This table covers 13 point defects in crystals that contain nitrogen. Their maximum atomic spin moment and maximum gap near the Fermi level were calculated in VASP at the PBE+D3(BJ) level. Geometries were relaxed with PBEsol before the runs reported here.

```
crystal   crystal structure                                      defect  max. spin moment of an atom (μB)  max. gap near the Fermi level (eV)
CaGeN2                I-42d                  Sb-doped, cell of 32 atoms                             0.122                                1.76
AlN                wurtzite                Al vacancy, cell of 35 atoms                             0.417                                3.24
SiGeN2O                  Cm                                    16.7% Al                             0.160                                3.22
Si3N4                P6_3/m                   C-doped, cell of 28 atoms                             0.352                                3.04
MgGeN2                 R-3m                   C-doped, cell of 28 atoms                             0.219                                1.84
AlB2N3                I-4m2                  Cd-doped, cell of 30 atoms                             0.110                                2.93
Ge3N4                  P31c  Ge vacancy (site 2 of 2), cell of 27 atoms                             0.646                                1.41
Si2GeN4              P2_1/m  Si vacancy (site 2 of 2), cell of 41 atoms                             0.717                                2.91
GaAlN2               Pmc2_1                Al vacancy, cell of 31 atoms                             0.427                                2.31
Si3Ge3N8                 C2  Ge vacancy (site 2 of 2), cell of 27 atoms                             0.466                                2.14
SiGe5N8                  Pm  Ge vacancy (site 3 of 5), cell of 27 atoms                             0.673                                1.66
Si5GeN8                  Pm   N vacancy (site 2 of 8), cell of 27 atoms                             0.209                                1.59
LiCSN                P6_3mc                                       25% O                             0.299                                1.45
```

For these crystals, knowing the maximum atomic spin moment says little about the maximum gap near the Fermi level. Mean maximum gap near the Fermi level: 2.83 eV for the 3 crystals that contain aluminium, 2.10 eV for the others.